# Table of formation energy, density of states near the Fermi level and volume per atom for crystals of three elements

This page lists the formation energy, density of states near the Fermi level and volume per atom of 10 crystals of three elements. I calculated all values with LDA in VASP 6.6.1.

```
crystal    structure  formation energy (eV/atom)  DOS within 0.2 eV of the Fermi level (states/eV per atom)  volume per atom (Å³)
AgPtRu3          R3m                        0.22                                                      1.031                  14.1
CdSiSb2         P3m1                        0.22                                                      0.434                  29.6
GaSiGe2           P2                        0.18                                                      0.358                  17.0
SiGeSn2          R3m                        0.17                                                      0.181                  27.1
In2PdSi2       P-3m1                        0.01                                                      0.342                  19.8
Ta4Si3Ge        Cmmm                       -0.24                                                      0.423                  15.4
Cd5Te3Se2       R-3m                       -0.32                                                      0.336                  24.4
Pt6SiGe2       P-62m                       -0.48                                                      0.208                  14.7
PrAlGe        I4_1md                       -0.57                                                      4.045                  21.0
Ba2IrO4       I4/mmm                       -2.32                                                      0.490                  14.6
```

In this set, formation energy and volume per atom do not seem to be related in any clear way. Of the entries, 6 contain silicon. Their mean formation energy is -0.02 eV/atom, while the other crystals come to -0.75 eV/atom.